Point defects in crystals that contain aluminium: calculated outward shift of the neighbours and defect formation energy

The following table gathers calculated values of the outward shift of the neighbours and defect formation energy for 11 point defects in crystals that contain aluminium. All of them come from PBE calculations carried out in GPAW.

| crystal | crystal structure | defect | mean outward shift of neighbours (Å) | defect formation energy (eV) |
|---|---|---|---|---|
| AlInB2P4 | R3m | P vacancy (next to 1 Al and 3 B), cell of 31 atoms | 0.6 | 2.90 |
| Ti2AlC | P6_3/mmc | C vacancy, cell of 31 atoms | 0.1 | 2.93 |
| Al4C3 | R-3m | C vacancy (6-fold site), cell of 48 atoms | 0.0 | 2.98 |
| AlGa3Bi2As2 | P3m1 | Ga-on-Al antisite, cell of 32 atoms | 0.0 | 0.14 |
| AlGa5As6 | P3m1 | Al-on-As antisite (site 2 of 6), cell of 36 atoms | 0.0 | 2.35 |
| AlGa2As3 | P3m1 | Ga-on-Al antisite, cell of 24 atoms | 0.0 | 0.28 |
| TaNbAl6 | P4/mmm | Nb vacancy, cell of 31 atoms | 0.0 | 2.52 |
| NbAlFe2 | Heusler | Nb vacancy, cell of 31 atoms | 0.0 | 4.47 |
| Al2AsP | R3m | P-on-As antisite, cell of 64 atoms | -0.1 | -0.33 |
| AlGa7As8 | Cm | Ga vacancy (site 1 of 5), cell of 31 atoms | -0.2 | 3.12 |
| AlGa4As5 | Cm | Ga vacancy (site 1 of 4), cell of 29 atoms | -0.2 | 3.40 |

In this set, no crystal exceeds the Nb vacancy in NbAlFe2 in defect formation energy (4.47 eV), and none falls below the P-on-As antisite in Al2AsP (-0.33 eV). In this table, the outward shift of the neighbours and the defect formation energy show no clear relation to each other. Averaged over the 6 crystals that contain arsenic, the defect formation energy is 1.49 eV, compared with 3.16 eV for the remaining ones. The energies listed are for neutral defects, where atoms are exchanged with the pure elements.